Distance to the site's neighbours and change in volume per atom of lead-doped crystals: calculated values

Calculated values of the distance to the site's neighbours and change in volume per atom are reported here for 8 lead-doped crystals. All calculations were carried out in VASP 6.6.1 at the PBEsol level.

| crystal | crystal structure | defect | mean distance to neighbours (Å) | change in volume (%) |
|---|---|---|---|---|
| Li3Sb | P6_3/mmc | Pb-doped, cell of 24 atoms | 3.112 | 2.020 |
| Al3Ga2As5 | R3m | Pb-doped, cell of 30 atoms | 2.751 | 2.861 |
| LaAlSi | I4_1md | Pb-doped, cell of 30 atoms | 2.622 | 2.080 |
| Mg3BN3 | P6_3/mmc | Pb-doped, cell of 42 atoms | 2.496 | 2.714 |
| HfTiN2 | P4/mmm | Pb-doped, cell of 32 atoms | 2.388 | 4.043 |
| HfTi2N3 | I4/mmm | Pb-doped, cell of 30 atoms | 2.352 | 3.579 |
| AlGaInN3 | P3m1 | Pb-doped, cell of 36 atoms | 2.308 | 3.428 |
| MgAlInO4 | R3m | Pb-doped, cell of 28 atoms | 2.186 | 6.085 |

The distance to the site's neighbours ranges from 2.186 Å for Pb-doped MgAlInO4 to 3.112 Å for Pb-doped Li3Sb. Where the distance to the site's neighbours is larger, the change in volume per atom is mostly smaller. This tendency is not followed by Pb-doped HfTiN2 and Pb-doped AlGaInN3. Although Pb-doped HfTiN2 has the larger distance to the site's neighbours (2.388 Å, compared with 2.308 Å for Pb-doped AlGaInN3), its change in volume per atom of 4.043 % is larger than the 3.428 % of Pb-doped AlGaInN3. For the 4 entries that contain nitrogen, the mean distance to the site's neighbours comes to 2.386 Å. The other entries give a mean of 2.668 Å.